### Table of longitudinal speed of sound, band gap, density of states near the Fermi level and elastic constant C11 for crystals that contain oxygen

We look at 10 crystals that contain oxygen. The table gives their longitudinal speed of sound, band gap, density of states near the Fermi level and elastic constant C11. The values were calculated in CP2K 2026.2 with PBEsol.

| crystal | structure | longitudinal speed of sound (km/s) | band gap (eV) | DOS within 0.2 eV of the Fermi level (states/eV per atom) | C11 (GPa) |
|---|---|---|---|---|---|
| SrNbO3 | cubic perovskite | 7.252 | 0.000 | 0.233 | 374.46 |
| BaNbO3 | cubic perovskite | 6.857 | 0.000 | 0.242 | 348.21 |
| BaTaPO2 | P4/mmm | 5.816 | 0.000 | 0.203 | 276.88 |
| SrMoO3 | cubic perovskite | 7.145 | 0.000 | 0.352 | 364.95 |
| Ba3ZnO | Pm-3m | 3.294 | 0.000 | 0.972 | 52.03 |
| Ba2ZrNbO6 | Fm-3m | 6.817 | 0.000 | 0.206 | 334.95 |
| BaIrO3 | cubic perovskite | 5.308 | 0.000 | 0.842 | 248.68 |
| Ca3ZnO | Pm-3m | 5.474 | 0.000 | 0.614 | 76.70 |
| BaTaO3 | cubic perovskite | 6.078 | 0.000 | 0.224 | 375.99 |
| BaGeO3 | cubic perovskite | 6.585 | 0.000 | 0.207 | 251.71 |

SrNbO3 has the highest longitudinal speed of sound in the table, 7.252 km/s. The lowest longitudinal speed of sound belongs to Ba3ZnO, with 3.294 km/s. There is a trend. A higher longitudinal speed of sound tends to go with a higher elastic constant C11.

Compare BaNbO3 and BaTaO3. The longitudinal speed of sound is higher for BaNbO3, 6.857 km/s against 6.078 km/s. Still, the elastic constant C11 of BaNbO3 is lower, 348.21 GPa against 375.99 GPa. Take the 3 crystals that contain niobium. Their longitudinal speed of sound is 6.975 km/s on average. The remaining crystals average 5.671 km/s.